Calculated formation energy, extinction coefficient at 589 nm and density of crystals of space group P4/mmm

Calculations with r2SCAN, performed in VASP 6.6.1, provide the formation energy, extinction coefficient at 589 nm and density of the 16 crystals of space group P4/mmm gathered in the following table.

```
crystal    formation energy (eV/atom)  extinction coefficient at 589 nm  density (g/cm³)
Mn4In5Ni                       −0.025                              3.20              7.9
CsZn4AsN2                      −0.033                              0.32              5.9
CoNi6Sn                        −0.043                              4.19              9.4
FeNi6Sn                        −0.117                              4.47              9.3
MnNi6Sn                        −0.162                              3.88              9.2
FeSi2                          −0.217                              2.16              5.1
Mn4Ga5Ni                       −0.247                              2.80              7.9
FeRuSi4                        −0.265                              1.72              5.6
Mn4Al5Ni                       −0.395                              2.72              5.2
ZrGe2SnO6                      −1.656                              0.01              5.6
HfSnPb2O6                      −2.212                              0.00              9.7
TaAlPb2O6                      −2.499                              0.00              9.7
ZrTiPb2O6                      −2.621                              0.00              8.1
Sr2SiGeO6                      −2.750                              0.00              5.9
Sr2TaAlO6                      −3.351                              0.00              6.6
SrCaZr2O6                      −3.525                              0.00              4.8
```

When one element is replaced by the next down its group of the periodic table, the extinction coefficient at 589 nm rises at each step: Mn4Al5Ni 2.72, Mn4Ga5Ni 2.80, Mn4In5Ni 3.20. A higher extinction coefficient at 589 nm generally goes along with a higher formation energy in this set. Not every pair follows this pattern. Although Mn4Ga5Ni has a higher extinction coefficient at 589 nm than CsZn4AsN2, 2.80 versus 0.32, its formation energy of −0.247 eV/atom is lower than that of CsZn4AsN2, which is −0.033 eV/atom. The comparison of FeNi6Sn with Mn4In5Ni gives a further case of this kind. With an extinction coefficient at 589 nm of 4.47, FeNi6Sn lies above Mn4In5Ni at 3.20, and still its formation energy (−0.117 eV/atom) is lower than that of Mn4In5Ni (−0.025 eV/atom). The mean extinction coefficient at 589 nm is 3.54 among the 6 crystals that contain nickel and 0.42 among the remaining ones.